Calculated mean nearest-neighbour distance, formation energy and density of crystals of space group P-42m

We ran LDA calculations in VASP 6.6.1 on 13 crystals of space group P-42m and collected their mean nearest-neighbour distance, formation energy and density in the table below. We list the mean atomic mass for reference only, since it comes from the formula and not from the calculations.

| crystal | mean nearest-neighbour distance (Å) | mean atomic mass (u) | formation energy (eV/atom) | density (g/cm³) |
|---|---|---|---|---|
| MgZn2As2P4 | 2.444 | 47.6 | 0.05 | 3.9 |
| SiGeSn2Te8 | 2.672 | 113.2 | 0.07 | 6.1 |
| Si14SnC | 2.224 | 32.7 | 0.10 | 2.9 |
| Si14GeSn | 2.364 | 36.5 | 0.04 | 2.9 |
| MgCd5As4 | 2.688 | 88.6 | 0.03 | 6.1 |
| ZrHf2TiO8 | 1.977 | 52.0 | -3.83 | 8.3 |
| Si14SnPb | 2.387 | 44.9 | 0.12 | 3.5 |
| Mg5CdAs4 | 2.635 | 53.4 | -0.38 | 3.9 |
| Mg2ZnAs2P4 | 2.456 | 43.1 | -0.03 | 3.4 |
| ZrHf2TiS8 | 2.431 | 62.7 | -1.43 | 5.5 |
| ZrHf2TiSe8 | 2.566 | 94.0 | -1.02 | 7.1 |
| Zn2GeSe2S2 | 2.300 | 60.8 | -0.57 | 4.7 |
| Si6GeSn | 2.393 | 45.0 | 0.08 | 3.4 |

On the whole, the density goes up as the mean atomic mass goes up. Expect some exceptions. For ZrHf2TiS8 and ZrHf2TiO8 the rule breaks down. The mean atomic mass is 62.7 u for ZrHf2TiS8 and 52.0 u for ZrHf2TiO8, while the density is 5.5 g/cm³ for ZrHf2TiS8 and 8.3 g/cm³ for ZrHf2TiO8, so the density of ZrHf2TiS8 is lower. It may look odd that ZrHf2TiS8 is less dense than ZrHf2TiO8 while its atoms are heavier. The explanation is the volume per atom: 18.9 Å³ for ZrHf2TiS8 against 10.4 Å³ for ZrHf2TiO8. Since density is mean atomic mass over volume per atom, the extra room more than makes up for the heavier atoms. If we take only the 3 crystals that contain zirconium, the density averages 7.0 g/cm³. Over the remaining crystals it averages 4.1 g/cm³. Do not expect a clean trend down the group here: in ZrHf2TiO8 8.3 g/cm³, ZrHf2TiS8 5.5 g/cm³, ZrHf2TiSe8 7.1 g/cm³ the density neither rises nor falls throughout.

LDA usually gives volumes slightly smaller than measured, and so densities slightly too high.